For 9 crystals that contain cobalt, the elastic constant C11, minimum optical phonon frequency and Debye temperature were calculated with EAM using LAMMPS, and the results are given in the following table.

```json
[
  {"crystal": "Co2Ni3Cu3 (P-4m2)", "C11 (GPa)": 211.60, "min. optical phonon at Γ (cm⁻¹)": 142.4, "elastic Debye temperature (K)": 422},
  {"crystal": "CoNiCu (I4mm)", "C11 (GPa)": 278.82, "min. optical phonon at Γ (cm⁻¹)": 165.8, "elastic Debye temperature (K)": 419},
  {"crystal": "Co2Ni9Pt (P4/mmm)", "C11 (GPa)": 247.93, "min. optical phonon at Γ (cm⁻¹)": 89.5, "elastic Debye temperature (K)": 403},
  {"crystal": "CoCu3 (R-3m)", "C11 (GPa)": 233.83, "min. optical phonon at Γ (cm⁻¹)": 78.0, "elastic Debye temperature (K)": 362},
  {"crystal": "FeCo2Pd (P-6m2)", "C11 (GPa)": 231.84, "min. optical phonon at Γ (cm⁻¹)": 75.2, "elastic Debye temperature (K)": 334},
  {"crystal": "CoNiPt (I4mm)", "C11 (GPa)": 291.03, "min. optical phonon at Γ (cm⁻¹)": 127.1, "elastic Debye temperature (K)": 290},
  {"crystal": "Co5Ag6Au (P3m1)", "C11 (GPa)": 214.73, "min. optical phonon at Γ (cm⁻¹)": 22.9, "elastic Debye temperature (K)": 281},
  {"crystal": "CoNiPt2 (P3m1)", "C11 (GPa)": 309.57, "min. optical phonon at Γ (cm⁻¹)": 61.3, "elastic Debye temperature (K)": 278},
  {"crystal": "CoCuPt (P3m1)", "C11 (GPa)": 265.86, "min. optical phonon at Γ (cm⁻¹)": 75.4, "elastic Debye temperature (K)": 272}
]
```

A higher Debye temperature was usually found in the crystals whose minimum optical phonon frequency was higher. Compared with CoCu3, CoNiPt had a higher minimum optical phonon frequency, 127.1 cm⁻¹ against 78.0 cm⁻¹, and yet a lower Debye temperature, 290 K against 362 K, contrary to the tendency. Of the crystals in the table, Co2Ni3Cu3 had the highest Debye temperature, at 422 K, and CoCuPt the lowest, at 272 K.